Listed here are 14 crystals that contain carbon together with their formation energies. The calculations used PBEsol as implemented in SIESTA. Unlike the other columns, the mean atomic mass needs no calculation beyond the formula.

```
crystal    structure  formation energy (eV/atom)  mean atomic mass (u)
Si5C2            R3m                        0.25                  23.5
Si5GeSnC3         Cm                        0.25                  36.8
Si5PbC6         P31m                        0.11                  35.0
Si3SnC4        P-43m                        0.10                  31.4
TaSi2C3        I-4m2                        0.07                  45.5
TaNb2WC4      P4/mmm                       −0.47                  74.8
Ga2CO            R3m                       −0.51                  41.9
TiAlMoC        P-3m1                       −0.53                  45.7
Ta2AlC      P6_3/mmc                       −0.60                 100.2
TiTaNb2C4     P4/mmm                       −0.79                  57.8
Hf4Al2CN       P-3m1                       −1.03                  99.2
Hf6TiC7         R-3m                       −1.03                  85.9
HfTiCN          P3m1                       −1.39                  63.1
ZrHf2CN2        I4mm                       −1.84                  81.4
```

For the 3 entries that contain nitrogen, the mean formation energy comes to −1.42 eV/atom, while the rest come to −0.29 eV/atom. On the whole, formation energy runs against mean atomic mass: where the mean atomic mass is higher, the formation energy tends to be lower. The trend does not hold for Ta2AlC and HfTiCN. Although the mean atomic mass of Ta2AlC is higher (100.2 u versus 63.1 u), its formation energy is higher (−0.60 eV/atom versus −1.39 eV/atom). Likewise, Si5GeSnC3 has a higher mean atomic mass than Si3SnC4, 36.8 u compared with 31.4 u, while its formation energy is higher, with 0.25 eV/atom for Si5GeSnC3 and 0.10 eV/atom for Si3SnC4. These results say nothing about whether every crystal here can be made. Some are known only on paper.